# Calculated ionisation energy, electron affinity and minimum direct gap of films with (100) faces

Using vdW-DF-cx as implemented in VASP 6.6.1, we computed the ionisation energy, electron affinity and minimum direct gap of 8 films with (100) faces. The table below summarizes these values. All structures had previously been relaxed with PBEsol, a different method from the one used for the properties.

| crystal | crystal structure | film | ionisation energy (eV) | electron affinity (eV) | minimum direct gap (eV) |
|---|---|---|---|---|---|
| YSc2In3N6(100) | – | 10 Å, Y at the surface | 3.58 | 3.32 | 0.29 |
| SnPb2TeSe2(100) | Imm2 | 8.7 Å | 4.54 | 4.00 | 0.54 |
| SiSn(100) | Imm2 | 8.4 Å, H-capped | 4.63 | 3.55 | 1.09 |
| KLaTi2O6(100) | I-42m | 10.9 Å | 6.26 | 3.84 | 2.43 |
| ZrO2(100) | P4_2/nmc | 9.0 Å | 5.22 | 2.24 | 3.05 |
| CsCNO(100) | Pnma | 11.7 Å | 5.87 | 1.85 | 4.02 |
| HfTiO4(100) | Pmn2_1 | 5.8 Å | 7.68 | 3.57 | 4.12 |
| SiO2(100) | rutile | 4.2 Å | 9.00 | 4.24 | 4.81 |

Crystals with a larger minimum direct gap tend to have a higher ionisation energy as well. The trend does not hold for ZrO2(100) and KLaTi2O6(100). Although the minimum direct gap of ZrO2(100), 3.05 eV, is larger than that of KLaTi2O6(100), 2.43 eV, its ionisation energy is lower, at 5.22 eV against 6.26 eV. Among these crystals, SiO2(100) has the largest minimum direct gap at 4.81 eV, while YSc2In3N6(100) has the smallest at 0.29 eV.